## The Debye temperature, elastic constant C13 and Young's modulus of crystals of three elements

Here we collect the Debye temperature, elastic constant C13 and Young's modulus of 9 crystals of three elements. Every value was calculated with EAM, using LAMMPS.

| crystal | structure | elastic Debye temperature (K) | C13 (GPa) | Young's modulus (GPa) |
|---|---|---|---|---|
| FeCoPt | P3m1 | 270.9 | 114 | 133 |
| CoNiPd2 | P3m1 | 318.9 | 111 | 143 |
| Al9CuAg2 | P4/mmm | 351.9 | 83 | 85 |
| CoNiCu2 | P3m1 | 384.9 | 72 | 159 |
| Co5NiCu2 | P4/mmm | 402.8 | 137 | 172 |
| Fe5Co4Pd | P4/m | 404.7 | 168 | 179 |
| Co2Ni9Pt | P-3m1 | 406.1 | 115 | 205 |
| TiTaMo6 | P4/mmm | 420.2 | 163 | 275 |
| CoNi2Cu | P4mm | 431.4 | 135 | 195 |

A higher elastic constant C13 mostly goes with a higher Young's modulus here, although the trend is not strict. Not all crystals follow this pattern. The elastic constant C13 is higher for FeCoPt (114 GPa) than for CoNiCu2 (72 GPa), whereas the Young's modulus of FeCoPt (133 GPa) is lower than that of CoNiCu2 (159 GPa). Looking down the elastic constant C13 column, the largest value belongs to Fe5Co4Pd (168 GPa) and the smallest to CoNiCu2 (72 GPa).